### Lattice parameter c and formation energy for a set of crystals of the WC type

This table holds calculated values for 12 crystals of the WC type. It gives their lattice parameter c and formation energy. LDA in GPAW 26.7.0 was used.

| crystal | c (Å) | formation energy (eV/atom) |
|---|---|---|
| MoN | 2.8014 | -0.7510 |
| TaC | 2.8390 | -0.2632 |
| TaN | 2.8481 | -1.5714 |
| MoB | 2.9587 | 0.0451 |
| TaP | 3.2951 | -1.0433 |
| TaAs | 3.4315 | -0.6265 |
| NiPt | 4.1534 | 0.0214 |
| CdNi | 4.1733 | 0.1598 |
| CuIr | 4.2318 | 0.1604 |
| IrRu | 4.2859 | -0.0313 |
| LiIr | 4.3331 | -0.1924 |
| AgMo | 4.8250 | 0.4708 |

The largest value of the formation energy is 0.4708 eV/atom, for AgMo. The smallest is -1.5714 eV/atom, for TaN. Crystals with a larger lattice parameter c mostly have a higher formation energy. The tendency does not hold for TaP and TaC. The lattice parameter c of TaP is larger (3.2951 Å, against 2.8390 Å for TaC). Its formation energy is lower (-1.0433 eV/atom, against -0.2632 eV/atom). Consider TaN -1.5714 eV/atom, TaP -1.0433 eV/atom, TaAs -0.6265 eV/atom. One element goes down a group from each crystal to the next. The formation energy rises every time.